Calculated volume per atom and formation energy for crystals that contain palladium

This table covers 16 crystals that contain palladium. Their volume per atom and formation energy were calculated in SIESTA at the PBE level.

```json
[
  {"crystal": "CoNiPdRu (Pmmm)", "volume per atom (Å³)": 13.0, "formation energy (eV/atom)": 0.2103},
  {"crystal": "FePd (P4/mmm)", "volume per atom (Å³)": 13.9, "formation energy (eV/atom)": -0.0782},
  {"crystal": "ScPdC2 (P4/nmm)", "volume per atom (Å³)": 12.2, "formation energy (eV/atom)": -0.1370},
  {"crystal": "CoPd3Te2SeS (P3m1)", "volume per atom (Å³)": 19.3, "formation energy (eV/atom)": -0.1607},
  {"crystal": "NiPdSi4 (R-3m)", "volume per atom (Å³)": 15.1, "formation energy (eV/atom)": -0.2198},
  {"crystal": "Cu5Pd4Sn3 (P3m1)", "volume per atom (Å³)": 15.6, "formation energy (eV/atom)": -0.2297},
  {"crystal": "YPdC2 (Amm2)", "volume per atom (Å³)": 13.8, "formation energy (eV/atom)": -0.2299},
  {"crystal": "Ni2PdRuGe4 (Pm)", "volume per atom (Å³)": 15.0, "formation energy (eV/atom)": -0.2614},
  {"crystal": "Zn4AgPd3 (R-3m)", "volume per atom (Å³)": 15.1, "formation energy (eV/atom)": -0.3100},
  {"crystal": "PdPt3Ge4 (Pm)", "volume per atom (Å³)": 17.0, "formation energy (eV/atom)": -0.4392},
  {"crystal": "Ti3NiPd4Si8 (Pm)", "volume per atom (Å³)": 14.8, "formation energy (eV/atom)": -0.4474},
  {"crystal": "InPd2 (P6_3/mmc)", "volume per atom (Å³)": 17.3, "formation energy (eV/atom)": -0.4595},
  {"crystal": "Li2PdH2 (I4/mmm)", "volume per atom (Å³)": 10.0, "formation energy (eV/atom)": -0.4802},
  {"crystal": "TiPd (CsCl type)", "volume per atom (Å³)": 16.0, "formation energy (eV/atom)": -0.4820},
  {"crystal": "Co6PdPtSi8 (R3)", "volume per atom (Å³)": 11.9, "formation energy (eV/atom)": -0.4875},
  {"crystal": "Ni3Pd3Si2Ge (P-6)", "volume per atom (Å³)": 13.2, "formation energy (eV/atom)": -0.5590}
]
```

Of all entries, CoNiPdRu has the highest formation energy, at 0.2103 eV/atom, and Ni3Pd3Si2Ge the lowest, at -0.5590 eV/atom. In this table, volume per atom and formation energy show no clear relation. With almost equal volumes per atom, 13.0 Å³ for CoNiPdRu and 13.2 Å³ for Ni3Pd3Si2Ge, the two still differ clearly in formation energy: 0.2103 eV/atom against -0.5590 eV/atom. Mean formation energy: -0.1460 eV/atom for the 3 crystals that contain cobalt, -0.3333 eV/atom for the others. Calculations of this kind do not show whether all of these crystals can be made, and some exist only on paper.